## Crystals that contain beryllium: lattice thermal conductivity at 300 K, minimum direct gap and shear modulus

The following table holds calculated values. It gives the lattice thermal conductivity at 300 K, minimum direct gap and shear modulus for 12 crystals that contain beryllium. The calculations used PBEsol in VASP 6.6.1.

| crystal | lattice thermal conductivity at 300 K (W/(m K)) | minimum direct gap (eV) | shear modulus (GPa) |
|---|---|---|---|
| BeO (zinc blende) | 417.6 | 7.4 | 153.5 |
| ZnBeS2 (P6_3mc) | 28.0 | 3.2 | 44.8 |
| ZnBeS2 (P-4m2) | 29.9 | 3.1 | 46.6 |
| Be2SeS (I-42d) | 58.1 | 2.6 | 59.6 |
| MgBeCdS3 (P3m1) | 6.1 | 2.1 | 19.6 |
| Zn2BeSe2S (Imm2) | 15.0 | 2.0 | 36.1 |
| ZnBeTe2 (Pmc2_1) | 17.8 | 1.9 | 30.6 |
| Be4Te3Se (P-43m) | 49.1 | 1.8 | 43.2 |
| Be2TeSe (P-4m2) | 53.7 | 1.7 | 46.0 |
| LiBeP (P4/nmm) | 10.2 | 1.5 | 45.5 |
| K4BeP2 (R-3m) | 1.3 | 1.2 | 8.8 |
| BeHgS2 (P3m1) | 2.7 | 0.8 | 29.4 |

Where the shear modulus is higher, the lattice thermal conductivity at 300 K is usually higher too. LiBeP and ZnBeTe2 form an exception. LiBeP has the higher shear modulus of the two, with 45.5 GPa against 30.6 GPa. Its lattice thermal conductivity at 300 K, however, is lower, with 10.2 W/(m K) against 17.8 W/(m K).